Calculated density and formation energy of crystals of space group Cmcm

Calculations with PET-MAD-S 1.6, performed in UPET, provide the density and formation energy of the 16 crystals of space group Cmcm gathered in the following table.

```
crystal      density (g/cm³)  formation energy (eV/atom)
Al2In                  4.677                      0.1328
Ta3Ru                 15.988                     -0.2157
Ti3TaZn2Si2            7.127                     -0.4069
HfTiCu2Ge2             9.085                     -0.5066
Cs2LiBi                4.330                     -0.5486
HfSi2                  8.063                     -0.5571
YRe2SiC               10.759                     -0.5651
K4Sb3                  3.091                     -0.5846
CaSi                   2.380                     -0.6121
K2AuSb                 4.841                     -0.6292
K2PdAs2                3.934                     -0.6302
YAlSi                  4.063                     -0.6770
BaPb                   6.795                     -0.8075
ZrGe                   7.180                     -0.8745
TlPbI3                 6.233                     -0.9246
SrTlI3                 5.154                     -1.6395
```

Within this table, the formation energy and the density show no clear relation to each other.